**Crystals of space group P4/mmm: minimum optical phonon frequency and elastic constant C12**

For 11 crystals of space group P4/mmm, the minimum optical phonon frequency and elastic constant C12 were calculated with MACE-MPA-0, using MACE. The values are given in the table below. The mean atomic mass in the table is not a result of the calculations but follows from the formula.

| crystal | min. optical phonon at Γ (cm⁻¹) | mean atomic mass (u) | C12 (GPa) |
|---|---|---|---|
| Fe2PtRu | 103 | 102 | 242.4 |
| Ba2NbFeO6 | −113 | 52 | 92.0 |
| NiCu2Ag | 116 | 73 | 103.1 |
| ZrZnSeO2 | −235 | 54 | 55.4 |
| Ta2NbVC4 | 117 | 69 | 160.9 |
| Fe3Co2Pt | 85 | 80 | 102.9 |
| Cd7Sn | 16 | 113 | 32.6 |
| CuIr | 144 | 128 | 175.5 |
| Ti2TaAlW4 | 46 | 130 | 118.3 |
| Ti5Ru3 | 76 | 68 | 94.5 |
| NbRu2PbO6 | −280 | 60 | 101.8 |

Crystals with a higher minimum optical phonon frequency mostly have a higher elastic constant C12 as well. Cd7Sn and NbRu2PbO6 run against this tendency. Although Cd7Sn has the higher minimum optical phonon frequency (16 cm⁻¹, compared with −280 cm⁻¹ for NbRu2PbO6), its elastic constant C12 of 32.6 GPa is lower than the 101.8 GPa of NbRu2PbO6. Another deviation is observed for Ta2NbVC4 relative to Fe2PtRu. The minimum optical phonon frequency of Ta2NbVC4 is higher (117 cm⁻¹ versus 103 cm⁻¹), whereas the elastic constant C12 of Ta2NbVC4, at 160.9 GPa, is lower than that of Fe2PtRu, at 242.4 GPa.

Negative values in the phonon table denote imaginary frequencies. Such frequencies indicate that the structure is not stable in this form.